# Calculated Fermi velocity and density of states near the Fermi level of crystals that contain cadmium

This table gives calculated Fermi velocity and density of states near the Fermi level for 13 crystals that contain cadmium. The calculations used LDA (VWN) and were run in FLEUR MaX-R8.1. The structures come from an earlier relaxation with PBEsol. The mean atomic mass comes straight from the formula, not from the calculations.

```
crystal,structure,mean Fermi velocity (×10⁵ m/s),DOS within 0.2 eV of the Fermi level (states/eV per atom),mean atomic mass (u)
CdAg,Fd-3m,14.8,0.251,110
InCd3,Cu3Au type,14.4,0.339,113
MgCdAg2,Heusler,13.8,0.262,88
InCd,Fd-3m,11.6,0.411,114
CdHg3,I4/mmm,11.0,0.328,179
Cd2Pt,antifluorite,10.6,0.307,140
ZnCd2Ge,F-43m,9.5,0.333,91
Cd3Ni,Cu3Au type,8.5,0.420,99
CdHgSb,half-Heusler,8.5,0.545,145
Li3Cd,Fm-3m,7.7,0.455,33
SrCd,CsCl type,5.8,0.676,100
Zr3Cd,Cu3Au type,2.9,0.914,97
Cd3Mo,Cu3Au type,2.7,0.587,108
```

The range of density of states near the Fermi level runs from 0.251 states/eV per atom for CdAg up to 0.914 states/eV per atom for Zr3Cd. The density of states near the Fermi level mostly goes down as the Fermi velocity goes up. Compare InCd3 and Cd2Pt. The Fermi velocity is 14.4 ×10⁵ m/s for InCd3 and 10.6 ×10⁵ m/s for Cd2Pt, so InCd3 has the higher Fermi velocity. Still, its density of states near the Fermi level of 0.339 states/eV per atom is higher than the 0.307 states/eV per atom of Cd2Pt.